# On the gap between filled and empty levels and defect formation energy of point defects in crystals that contain gallium

Listed below are the gap between filled and empty levels and defect formation energy of 10 point defects in crystals that contain gallium, each of them calculated at the PBE level with Quantum ESPRESSO.

```
crystal,crystal structure,defect,gap between filled and empty levels (eV),defect formation energy (eV)
Al3Ga2As2P3,Cm,"P-on-Ga antisite (next to 3 As and 1 P), cell of 30 atoms",0.3,2.44
Al2Ga4Sb3P3,P-4m2,"Ga vacancy (site 2 of 2), cell of 23 atoms",0.0,2.37
AlGaSbP,Pmm2,"Sb vacancy, cell of 31 atoms",0.0,2.07
Ga2SbP,P-4m2,"Sb vacancy, cell of 31 atoms",0.0,1.76
Al2GaIn3N6,P3m1,"N vacancy (next to 1 Al and 3 In), cell of 35 atoms",0.0,1.59
CaGa2P2,P6_3/mmc,"H interstitial, cell of 31 atoms",0.0,1.53
AlGa2InO6,Cm,"In-on-Ga antisite (site 2 of 2), cell of 30 atoms",2.0,1.34
GaInO3,P6_3/mmc,"In-on-Ga antisite, cell of 30 atoms",1.4,0.97
AlGa2In3P6,P3m1,"Al-on-In antisite (site 3 of 3), cell of 36 atoms",0.8,-0.93
AlGaO3,C2/m,"Al-on-Ga antisite, cell of 30 atoms",3.2,-2.89
```

The 3 crystals that contain oxygen have a mean gap between filled and empty levels of 2.2 eV, while the remaining ones have a mean of 0.2 eV. Broadly speaking, the defect formation energy falls as the gap between filled and empty levels rises in this set, so that crystals with a larger gap between filled and empty levels mostly show a lower defect formation energy.

The comparison between the P-on-Ga antisite in Al3Ga2As2P3 and the Sb vacancy in Ga2SbP does not fit this picture. The gap between filled and empty levels of the P-on-Ga antisite in Al3Ga2As2P3 is 0.3 eV, larger than the 0.0 eV of the Sb vacancy in Ga2SbP, but the defect formation energy of the P-on-Ga antisite in Al3Ga2As2P3 is higher, at 2.44 eV compared with 1.76 eV. A further exception is found for the In-on-Ga antisite in AlGa2InO6 and the Al-on-In antisite in AlGa2In3P6. Of the two, the In-on-Ga antisite in AlGa2InO6 has the larger gap between filled and empty levels (2.0 eV against 0.8 eV), yet its defect formation energy of 1.34 eV is higher than the -0.93 eV of the Al-on-In antisite in AlGa2In3P6. The defect energies are those of neutral defects, with atoms exchanged with the pure elements.